Table of maximum atomic spin moment and density of states near the Fermi level for films with (111) faces

For this table I ran FLEUR with PBE on 9 films with (111) faces and took their maximum atomic spin moment and density of states near the Fermi level from the output. The structures themselves come from an earlier relaxation with PBEsol.

```
crystal,crystal structure,film,max. spin moment of an atom (μB),DOS within 0.2 eV of the Fermi level (states/eV per atom)
GdPt3(111),Cu3Au type,11.8 Å,6.944,0.871
Pt3Ru2Sn4(111),–,"11 Å, Ru at the surface",0.737,0.911
FeCo3(111),Cu3Au type,8.0 Å,2.737,1.002
Mn2Ni3Pd3(111),–,"8 Å, Pd at the surface",3.432,1.070
MnPt3(111),Cu3Au type,6.7 Å,3.970,1.089
Co(111),fcc,10.0 Å,1.759,1.106
Fe3Ni(111),Cu3Au type,6.0 Å,2.701,1.142
CuRu3(111),Cu3Au type,8.6 Å,0.331,1.655
Ni(111),–,"10 Å, Ni at the surface",0.702,1.688
```

I get the largest maximum atomic spin moment for GdPt3(111) (6.944 μB) and the smallest maximum atomic spin moment for CuRu3(111) (0.331 μB). I see a general trend: a higher density of states near the Fermi level usually comes with a smaller maximum atomic spin moment.

MnPt3(111) and Pt3Ru2Sn4(111) don't fit the trend. Although MnPt3(111) has the higher density of states near the Fermi level (1.089 states/eV per atom versus 0.911 states/eV per atom), its maximum atomic spin moment is larger: 3.970 μB against 0.737 μB. The 3 crystals that contain platinum have a mean maximum atomic spin moment of 3.884 μB. For the others it is 1.944 μB.